# A comparison of lattice parameter c and mean nearest-neighbour distance across crystals of the NiAs type

The table below lists the lattice parameter c and mean nearest-neighbour distance of 8 crystals of the NiAs type, all calculated with MACE-MPA-0 in MACE.

```
crystal   c (Å)  mean nearest-neighbour distance (Å)
ScAs     6.6657                               2.7830
CoPd     8.5381                               2.6419
LaH      6.5603                               2.6321
NbCu     4.7356                               2.4954
CrGe     7.0859                               2.4815
FeAs     5.0315                               2.4386
InN      5.7025                               2.3629
CoB      3.6479                               1.9457
```

Of all entries, CoPd shows the largest lattice parameter c and CoB the smallest. Crystals with a larger lattice parameter c tend to have a larger mean nearest-neighbour distance as well. Not every pair follows this pattern. Although CrGe has a larger lattice parameter c than LaH, 7.0859 Å versus 6.5603 Å, its mean nearest-neighbour distance of 2.4815 Å is smaller than that of LaH, which is 2.6321 Å.